## Calculated density and volume per atom in crystals that contain platinum

Calculations with PET-OMat-S in UPET gave density and volume per atom for 12 crystals that contain platinum. The table collects the results. The mean atomic mass is not a calculated result. It follows from the formula.

```
crystal,density (g/cm³),volume per atom (Å³),mean atomic mass (u)
PtIr (WC type),21.27,15.12,193.7
LaPt2 (cubic Laves),14.47,20.24,176.4
Ag2PtIr (Pmm2),15.50,16.16,150.8
LaPt2GeSn (Pmm2),11.09,21.57,144.1
PtWMo2 (P4/mmm),15.12,15.68,142.7
LaPtGe (I4_1md),9.60,23.44,135.5
Ga2Cd3Pt3 (Pmm2),11.77,18.73,132.7
CoPt5Si5Ge (Pm),11.89,14.52,103.9
Pd3Pt2RuSi3 (Pm),11.28,14.63,99.4
Fe2Ni4PtIr (Pmm2),12.45,12.23,91.7
Mg2Pt (antifluorite),6.53,20.67,81.2
Co2NiCu4Pt (P4mm),10.80,12.03,78.2
```

Of the crystals in the table, PtIr has the highest density, at 21.27 g/cm³. The lowest density belongs to Mg2Pt, at 6.53 g/cm³. Where the density is higher, the mean atomic mass is usually higher too.

The tendency fails for Fe2Ni4PtIr and LaPt2GeSn. The density is 12.45 g/cm³ for Fe2Ni4PtIr and 11.09 g/cm³ for LaPt2GeSn. The mean atomic mass is 91.7 u for Fe2Ni4PtIr and 144.1 u for LaPt2GeSn, so that of Fe2Ni4PtIr is lower. LaPt2GeSn has heavier atoms than Fe2Ni4PtIr. Its density is nevertheless lower. The extra room per atom accounts for this, with 21.57 Å³ for LaPt2GeSn and 12.23 Å³ for Fe2Ni4PtIr. Mass per atom divided by volume per atom gives the density. Crystals that contain iridium number 3. Their density averages 16.41 g/cm³. The rest average 11.39 g/cm³.